Each row of the table is one of 8 crystals of space group P3_212 that contain silicon, and the columns give the formation energy, lattice parameter c and mean nearest-neighbour distance. These values were obtained by calculation with PET-OMat-S in UPET.

<table>
<tr><th>crystal</th><th>formation energy (eV/atom)</th><th>c (Å)</th><th>mean nearest-neighbour distance (Å)</th></tr>
<tr><td>TaSiC</td><td>0.446</td><td>5.8448</td><td>2.31</td></tr>
<tr><td>TaSiSn</td><td>-0.024</td><td>7.0310</td><td>2.76</td></tr>
<tr><td>TaSiAs</td><td>-0.218</td><td>6.7832</td><td>2.66</td></tr>
<tr><td>TaGaSi</td><td>-0.264</td><td>6.6822</td><td>2.64</td></tr>
<tr><td>HfTaSi</td><td>-0.305</td><td>7.2582</td><td>2.82</td></tr>
<tr><td>TaSiGe</td><td>-0.318</td><td>6.7040</td><td>2.63</td></tr>
<tr><td>AlMoSi</td><td>-0.398</td><td>6.6033</td><td>2.59</td></tr>
<tr><td>TiTaSi</td><td>-0.408</td><td>7.0633</td><td>2.74</td></tr>
</table>

For mean nearest-neighbour distance, the table runs from 2.31 Å for TaSiC up to 2.82 Å for HfTaSi. In this table, lattice parameter c and mean nearest-neighbour distance tend to move in the same direction, with a larger lattice parameter c in most cases pairing with a larger mean nearest-neighbour distance. Not every pair follows this rule. TaSiGe has a larger lattice parameter c than TaGaSi (6.7040 Å against 6.6822 Å), yet its mean nearest-neighbour distance is smaller: 2.63 Å against 2.64 Å.